**Results for crystals that contain oxygen: formation energy and minimum direct gap**

The table below lists the formation energy and minimum direct gap of 14 crystals that contain oxygen. All values were calculated with PBEsol in GPAW 26.7.0.

```
crystal	structure	formation energy (eV/atom)	minimum direct gap (eV)
Zr3TiO8	Pm-3m	-3.317	1.683
SrTiO3	P4/mbm	-3.235	1.941
Ba2LaVO6	I4/m	-2.866	1.633
BaNaCeNbO6	F-43m	-2.857	2.212
ZrHfTeO3	Pmm2	-2.661	1.353
HfTi2GeO8	P422	-2.644	0.549
Mg4HfGeO8	P3m1	-2.570	3.476
ZrHfSn2O6	R3m	-2.549	2.657
ZrTi2Pb3O9	Cmm2	-2.423	2.567
WMoO6	P4/n	-2.072	0.813
Ta2AgBiO7	P4/mmm	-1.922	1.943
V2Cd2O7	Fd-3m	-1.849	1.733
TiGe2SnO6	P4mm	-1.734	2.465
ZnSnO2	Pm	-1.185	1.256
```

Sorting by formation energy does not put the minimum direct gap values into any recognisable order. In the formation energy column, the top value is found for ZnSnO2 and the bottom value for Zr3TiO8, -1.185 eV/atom and -3.317 eV/atom respectively.